Surface energy, work function and density of states near the Fermi level for films with (100) faces that contain vanadium

The table below gives the surface energy, work function and density of states near the Fermi level of 9 films with (100) faces that contain vanadium, which I calculated with PBE in CP2K.

| crystal | crystal structure | film | surface energy (J/m²) | work function (eV) | DOS within 0.2 eV of the Fermi level (states/eV per atom) |
|---|---|---|---|---|---|
| NbV(100) | Cmmm | 6.4 Å | 2.43 | 3.55 | 1.5 |
| TaVN(100) | P4/nmm | 6.1 Å | 3.01 | 3.83 | 1.0 |
| VWN2(100) | Imm2 | 4.2 Å | 2.80 | 4.14 | 0.9 |
| VRuN(100) | I-4m2 | 6.1 Å | 1.54 | 4.20 | 0.9 |
| VWSi4(100) | C2/m | 7.9 Å | 2.29 | 4.38 | 0.8 |
| NbVAsP(100) | Imm2 | 8.3 Å | 2.36 | 4.56 | 1.0 |
| VAl3(100) | I4/mmm | 9.4 Å | 1.93 | 4.58 | 0.6 |
| VAs(100) | Pnma | 11.7 Å | 2.17 | 4.76 | 0.8 |
| VO2(100) | rutile | 4.6 Å | 0.60 | 5.68 | 0.4 |

The density of states near the Fermi level ranges from 0.4 states/eV per atom for VO2(100) to 1.5 states/eV per atom for NbV(100). On the whole, the density of states near the Fermi level falls as the work function rises, though not for every pair. The tendency does not hold for NbVAsP(100) and VWN2(100). Although NbVAsP(100) has the larger work function, 4.56 eV compared with 4.14 eV, its density of states near the Fermi level of 1.0 states/eV per atom is higher than the 0.9 states/eV per atom of VWN2(100).